# Crystals of space group R-3m: Fermi velocity and mean nearest-neighbour distance

This table covers 13 crystals of space group R-3m. It gives their Fermi velocity and mean nearest-neighbour distance, calculated with r2SCAN. The program was the unnamed code.

| crystal | mean Fermi velocity (×10⁵ m/s) | mean nearest-neighbour distance (Å) |
|---|---|---|
| Li | 8.5 | 3.084 |
| Cd2BiCl | 7.2 | 3.014 |
| Cd2SbCl | 6.9 | 2.949 |
| IrMo | 6.6 | 2.742 |
| NbMoN2 | 5.4 | 2.183 |
| Cd2AsCl | 5.2 | 2.806 |
| PtIr | 5.1 | 2.741 |
| NiIr | 4.0 | 2.568 |
| NiAg | 4.0 | 2.687 |
| NiCu | 3.7 | 2.478 |
| Y2CN | 3.7 | 2.480 |
| Y2B | 1.8 | 2.594 |
| ErTaC2 | 1.0 | 2.292 |

As a rule, the mean nearest-neighbour distance is larger where the Fermi velocity is higher. The rule is not strict. An exception: NbMoN2 has a higher Fermi velocity than Y2B (5.4 ×10⁵ m/s against 1.8 ×10⁵ m/s). Its mean nearest-neighbour distance is smaller all the same (2.183 Å against 2.594 Å). Split the table. The 3 crystals that contain cadmium average 6.4 ×10⁵ m/s in Fermi velocity. The others average 4.4 ×10⁵ m/s.